We calculated the electron affinity and surface energy of 8 films with (100) faces with PBE, using VASP, and the results are given below.

| crystal | crystal structure | film | electron affinity (eV) | surface energy (J/m²) |
|---|---|---|---|---|
| AlIn2As2N(100) | Imm2 | 3.8 Å | 4.2 | 0.3 |
| Zn4HgTeSe4(100) | Imm2 | 6.3 Å | 4.1 | 0.3 |
| Zn4CdTe5(100) | I-4m2 | 6.6 Å | 3.6 | 0.2 |
| AlB2N3(100) | I-4m2 | 5.4 Å | 3.6 | 0.5 |
| ZrO2(100) | Pca2_1 | 10.6 Å | 3.3 | 1.1 |
| Sr4Bi2O(100) | I4/mmm | 10.1 Å | 2.6 | 0.7 |
| La4Y2O9(100) | C2/m | 13.5 Å | 2.2 | 1.3 |
| BaSrZrHfO6(100) | I-4 | 8.8 Å | 2.2 | 1.1 |

On the whole, the surface energy fell as the electron affinity rose, though not in every case. AlIn2As2N(100) and Zn4CdTe5(100) went against this. AlIn2As2N(100) had the larger electron affinity, 4.2 eV against 3.6 eV, but its surface energy, 0.3 J/m², was higher than the 0.2 J/m² of Zn4CdTe5(100). For the crystals that contain oxygen, 4 in all, the mean electron affinity came to 2.6 eV. The others averaged 3.9 eV.